### Calculated density, volume per atom and formation energy of crystals of two elements

I used MACE with MACE-MPA-0 to calculate the density, volume per atom and formation energy of 9 crystals of two elements, and the table lists the results. The mean atomic mass in the table is not a result of the calculations but follows from the chemical formula.

```json
[
  {"crystal": "CaLi2", "structure": "I4/mmm", "density (g/cm³)": 1.08, "mean atomic mass (u)": 17.99, "volume per atom (Å³)": 27.68, "formation energy (eV/atom)": 0.01},
  {"crystal": "SiO2", "structure": "Pbcn", "density (g/cm³)": 4.19, "mean atomic mass (u)": 20.03, "volume per atom (Å³)": 7.94, "formation energy (eV/atom)": -2.72},
  {"crystal": "GeB4", "structure": "Cm", "density (g/cm³)": 3.91, "mean atomic mass (u)": 23.17, "volume per atom (Å³)": 9.84, "formation energy (eV/atom)": 0.20},
  {"crystal": "MoB2", "structure": "I4_1/amd", "density (g/cm³)": 7.49, "mean atomic mass (u)": 39.19, "volume per atom (Å³)": 8.68, "formation energy (eV/atom)": -0.31},
  {"crystal": "ZnS", "structure": "P3m1", "density (g/cm³)": 4.00, "mean atomic mass (u)": 48.72, "volume per atom (Å³)": 20.22, "formation energy (eV/atom)": -0.82},
  {"crystal": "Co2Cu", "structure": "I4/mmm", "density (g/cm³)": 8.86, "mean atomic mass (u)": 60.47, "volume per atom (Å³)": 11.34, "formation energy (eV/atom)": 0.11},
  {"crystal": "Al4Pt", "structure": "I4/m", "density (g/cm³)": 6.49, "mean atomic mass (u)": 60.60, "volume per atom (Å³)": 15.51, "formation energy (eV/atom)": -0.36},
  {"crystal": "CoRu", "structure": "Cmmm", "density (g/cm³)": 10.22, "mean atomic mass (u)": 80.00, "volume per atom (Å³)": 13.00, "formation energy (eV/atom)": 0.39},
  {"crystal": "HfRu", "structure": "CsCl type", "density (g/cm³)": 13.60, "mean atomic mass (u)": 139.78, "volume per atom (Å³)": 17.07, "formation energy (eV/atom)": -0.81}
]
```

A higher mean atomic mass usually goes together with a higher density in this table. The tendency does not hold for GeB4 and SiO2. The mean atomic mass is 23.17 u for GeB4 and 20.03 u for SiO2, so it is higher for GeB4, whereas the density of GeB4 (3.91 g/cm³) is lower than that of SiO2 (4.19 g/cm³). GeB4 is the less dense of the two even though its atoms are heavier. The reason is that they take up more room, with a volume per atom of 9.84 Å³ against 7.94 Å³ for SiO2. HfRu has the highest density in the table, at 13.60 g/cm³, while CaLi2 has the lowest, at 1.08 g/cm³.